The following table gives calculated Fermi velocity and density of states near the Fermi level for 8 crystals of two elements. The calculations used HSEsol as implemented in VASP 6.6.1. A relaxation with r2SCAN preceded these calculations and supplied the crystal structures. The mean atomic mass is determined by the formula and is independent of the calculations.

```
crystal  structure  mean Fermi velocity (×10⁵ m/s)  DOS within 0.2 eV of the Fermi level (states/eV per atom)  mean atomic mass (u)
TaPd        P4/mmm                            7.47                                                        0.5                   144
NbS      NiAs type                            7.20                                                        0.5                    62
TiRh        P4/mmm                            5.59                                                        0.7                    75
AuSn     NiAs type                           13.03                                                        0.3                   158
TaRh        P4/mmm                            8.30                                                        0.6                   142
NbS      rock salt                            8.06                                                        0.8                    62
TaPt        P4/mmm                            8.89                                                        0.4                   188
GaRu     CsCl type                            7.99                                                        0.5                    85
```

A higher Fermi velocity tends to go with a higher mean atomic mass, although not in every case. NbS (rock salt) has a higher Fermi velocity than TaPd (8.06 ×10⁵ m/s against 7.47 ×10⁵ m/s), yet its mean atomic mass is lower, at 62 u against 144 u. The Fermi velocity is highest for AuSn, with 13.03 ×10⁵ m/s, and lowest for TiRh, with 5.59 ×10⁵ m/s.